## Project table of crystals of four elements with shear modulus, longitudinal speed of sound and bulk modulus

This table holds the shear modulus, longitudinal speed of sound and bulk modulus for 10 crystals of four elements. None of it is measured: the numbers were computed with PET-OMat-S, using UPET.

| crystal | structure | shear modulus (GPa) | longitudinal speed of sound (km/s) | bulk modulus (GPa) |
|---|---|---|---|---|
| CdHgSeS | I-4m2 | 15.6 | 3.3 | 46.54 |
| ScAl2In3N6 | P2/m | 105.1 | 7.1 | 182.00 |
| Li2AlGaGe2 | Ima2 | 47.7 | 5.7 | 61.37 |
| Co4NiCu5Pt2 | Pmm2 | 61.1 | 4.7 | 172.67 |
| TiTa3Nb2C3 | Cm | 97.3 | 5.6 | 212.43 |
| Fe6NiPtB8 | C2 | 119.2 | 7.0 | 246.91 |
| Hf5TiCr2N8 | I4/mmm | 133.1 | 6.2 | 248.24 |
| CaCoPdP2 | I-4m2 | 61.3 | 5.8 | 109.61 |
| MnFeAgO4 | Imma | 38.8 | 5.7 | 132.98 |
| TiWCN | P2/m | 144.9 | 6.7 | 289.48 |

There is a rough trend in the table: a higher longitudinal speed of sound mostly comes with a higher shear modulus. For ScAl2In3N6 and Hf5TiCr2N8 the rule breaks down. The longitudinal speed of sound is 7.1 km/s for ScAl2In3N6 and 6.2 km/s for Hf5TiCr2N8, while the shear modulus is 105.1 GPa for ScAl2In3N6 and 133.1 GPa for Hf5TiCr2N8, so the shear modulus of ScAl2In3N6 is lower. A further exception comes from comparing MnFeAgO4 with Co4NiCu5Pt2. For longitudinal speed of sound, MnFeAgO4 reaches 5.7 km/s and Co4NiCu5Pt2 reaches 4.7 km/s, so the longitudinal speed of sound of MnFeAgO4 is higher. Even so, the shear modulus of MnFeAgO4 (38.8 GPa) is lower than that of Co4NiCu5Pt2 (61.1 GPa).